I calculated the band gaps of 8 crystals of two elements with r2SCAN+rVV10 in VASP, and the table below lists the results. The geometries come from an earlier relaxation with r2SCAN+D3(BJ). The mean atomic mass is determined by the formula and is not a computed result.

```
crystal  structure  band gap (eV)  mean atomic mass (u)
PtSe2    CdI2 type            0.0                 117.7
RuSe4         C2/m            0.0                  83.4
Te5Se           C2            0.4                 119.5
GaTe           R3m            0.6                  98.7
RuS2          Pa-3            0.9                  55.1
In2O3       Cmc2_1            1.2                  55.5
SI            Aea2            1.4                  79.5
SiCl3         C2/m            5.4                  33.6
```

For the 3 entries that contain selenium, the mean band gap comes to 0.1 eV, compared with 1.9 eV for all others. On the whole, the band gap is smaller where the mean atomic mass is higher. Compare SI with RuS2: the first has the higher mean atomic mass (79.5 u against 55.1 u) and still the larger band gap (1.4 eV against 0.9 eV).